Calculated densities for crystals of space group P4/mmm that contain oxygen

Using the unnamed code at the PBEsol level, we calculated the densities of 8 crystals of space group P4/mmm that contain oxygen. The values are listed below. Note the mean atomic mass column: it comes straight from the formula rather than from the calculations.

| crystal | density (g/cm³) | mean atomic mass (u) |
|---|---|---|
| Ca2TiVO6 | 4.16 | 27.50 |
| Ca2ZrVO6 | 4.29 | 31.83 |
| SrSc2ZrO6 | 4.88 | 36.48 |
| InP2BrO4 | 5.23 | 40.08 |
| Ca2HfVO6 | 5.53 | 40.56 |
| La3Ti2RuO9 | 6.98 | 50.50 |
| BaCuO2 | 6.57 | 58.22 |
| SrHf2PbO6 | 8.93 | 74.78 |

The highest density here is that of SrHf2PbO6, 8.93 g/cm³, and the lowest is found for Ca2TiVO6, 4.16 g/cm³. The density and the mean atomic mass broadly move together. A crystal with a higher density will usually have a higher mean atomic mass, though not always.

The trend does not hold everywhere. Compare La3Ti2RuO9 and BaCuO2, with a density of 6.98 g/cm³ and 6.57 g/cm³ respectively. Although La3Ti2RuO9 has the higher density, its mean atomic mass of 50.50 u is lower than the 58.22 u found for BaCuO2. The volume per atom of BaCuO2 is 14.7 Å³, compared with 12.0 Å³ for La3Ti2RuO9. Density is the mean atomic mass over the volume per atom, so the extra room taken by the atoms of BaCuO2 outweighs their greater mass and makes it the less dense crystal. The density increases steadily along the series Ca2TiVO6 4.16 g/cm³, Ca2ZrVO6 4.29 g/cm³, Ca2HfVO6 5.53 g/cm³, in which a single element is replaced by the next one down its group. Of the crystals in the table, 3 contain calcium. Their mean density is 4.66 g/cm³, whereas that of the rest is 6.52 g/cm³.